Computed density and volume per atom of crystals of space group I4_1/amd

We run PBE+D3(BJ) calculations in VASP on 8 crystals of space group I4_1/amd and collect their density and volume per atom in the table below. One column is not a calculated result: the mean atomic mass, which we read off the formula.

<table>
<tr><th>crystal</th><th>density (g/cm³)</th><th>mean atomic mass (u)</th><th>volume per atom (Å³)</th></tr>
<tr><td>Si</td><td>3.2</td><td>28.1</td><td>14.7</td></tr>
<tr><td>HfSiO4</td><td>6.9</td><td>45.1</td><td>10.8</td></tr>
<tr><td>Ge</td><td>6.5</td><td>72.6</td><td>18.6</td></tr>
<tr><td>NaI</td><td>3.6</td><td>74.9</td><td>34.9</td></tr>
<tr><td>As2Se</td><td>6.0</td><td>76.3</td><td>21.1</td></tr>
<tr><td>Sr</td><td>2.8</td><td>87.6</td><td>51.8</td></tr>
<tr><td>Sn</td><td>7.2</td><td>118.7</td><td>27.2</td></tr>
<tr><td>Cs</td><td>1.8</td><td>132.9</td><td>125.2</td></tr>
</table>

Cs has the largest volume per atom in the table, 125.2 Å³, and HfSiO4 has the smallest, 10.8 Å³. When the mean atomic mass goes up, the volume per atom mostly goes up with it. HfSiO4 breaks this: its mean atomic mass is 45.1 u against 28.1 u for Si, so it has the higher mean atomic mass, yet its volume per atom of 10.8 Å³ is smaller than the 14.7 Å³ of Si.